Drude plasma energy and density of states near the Fermi level calculated for crystals of space group Pmm2

The values in the table were obtained from r2SCAN calculations in VASP and cover the Drude plasma energy and density of states near the Fermi level of 14 crystals of space group Pmm2.

| crystal | Drude plasma energy (eV) | DOS within 0.2 eV of the Fermi level (states/eV per atom) |
|---|---|---|
| AlBPN | 5.701 | 0.160 |
| AlAsPN | 3.903 | 0.191 |
| WMoSiGe | 3.483 | 0.341 |
| WMoSiN | 4.045 | 0.381 |
| TaWSiC | 4.206 | 0.393 |
| WMoSiC | 4.162 | 0.443 |
| W2SiC | 3.747 | 0.463 |
| Mo2SiC | 4.383 | 0.469 |
| Ta2SiC | 3.879 | 0.521 |
| TaNbCN | 4.579 | 0.524 |
| VWSiC | 3.421 | 0.536 |
| CuIrW2 | 5.020 | 0.612 |
| TiNbCN | 3.784 | 0.649 |
| CuIrMo2 | 5.263 | 0.665 |

Of the crystals in the table, AlBPN had the highest Drude plasma energy, at 5.701 eV, and VWSiC the lowest Drude plasma energy, at 3.421 eV. Within this set, knowing the density of states near the Fermi level of a crystal said little about its Drude plasma energy. The 8 crystals that contain silicon had a mean Drude plasma energy of 3.916 eV, against 4.708 eV for the remaining crystals.